Results for films that contain carbon: surface energy, density of states near the Fermi level and mean nearest-neighbour distance

Using PBE in GPAW, we computed the surface energy, density of states near the Fermi level and mean nearest-neighbour distance of 18 films that contain carbon. The table summarizes these results.

| crystal | crystal structure | film | surface energy (J/m²) | DOS within 0.2 eV of the Fermi level (states/eV per atom) | mean nearest-neighbour distance (Å) |
|---|---|---|---|---|---|
| Mo2C(11-20) | P-3m1 | 6.1 Å | 3.01 | 0.920 | 2.0589 |
| TiWC(11-20) | P3m1 | 4.5 Å | 3.18 | 0.784 | 2.0480 |
| Ta2VC3(001) | Immm | 9.3 Å | 3.43 | 0.543 | 2.1228 |
| SiSn2C(11-20) | P3m1 | 5.9 Å | 0.70 | 0.542 | 2.2845 |
| TaNbWC3(010) | Imm2 | 4.4 Å | 1.44 | 0.494 | 2.1343 |
| MoC(11-20) | WC type | 8.7 Å | 3.35 | 0.470 | 2.1277 |
| WMoC2(100) | Imm2 | 8.8 Å | 3.55 | 0.427 | 2.1317 |
| TaNbC2(110) | P4/mmm | 9.0 Å | 1.51 | 0.426 | 2.1419 |
| Zr2CN(11-20) | R-3m | 9.9 Å | 2.98 | 0.410 | 2.2255 |
| NbC(001) | rock salt | 9.0 Å | 1.43 | 0.393 | 2.1417 |
| WSiC2(11-20) | P3m1 | 7.8 Å | 1.98 | 0.380 | 1.9017 |
| TaNb2C3(10-10) | P-3m1 | 5.5 Å | 3.14 | 0.364 | 2.0530 |
| HfTa2C3(10-10) | P-3m1 | 8.3 Å | 3.66 | 0.352 | 2.0960 |
| NbSiC2(11-20) | R3m | 9.6 Å | 1.68 | 0.322 | 1.9188 |
| SiGe4C3(11-20) | P3m1 | 5.0 Å | 0.77 | 0.271 | 1.9057 |
| TaSiC2(11-20) | R3m | 8.0 Å | 1.83 | 0.243 | 1.9155 |
| ScTaC2(11-20) | R-3m | 6.4 Å | 2.99 | 0.191 | 2.1046 |
| HfC(001) | rock salt | 18.6 Å | 1.72 | 0.126 | 2.2920 |

Among these crystals, the surface energy is highest for HfTa2C3(10-10) (3.66 J/m²). It is lowest for SiSn2C(11-20) (0.70 J/m²). Knowing the surface energy of a crystal here does not indicate its density of states near the Fermi level in any clear way.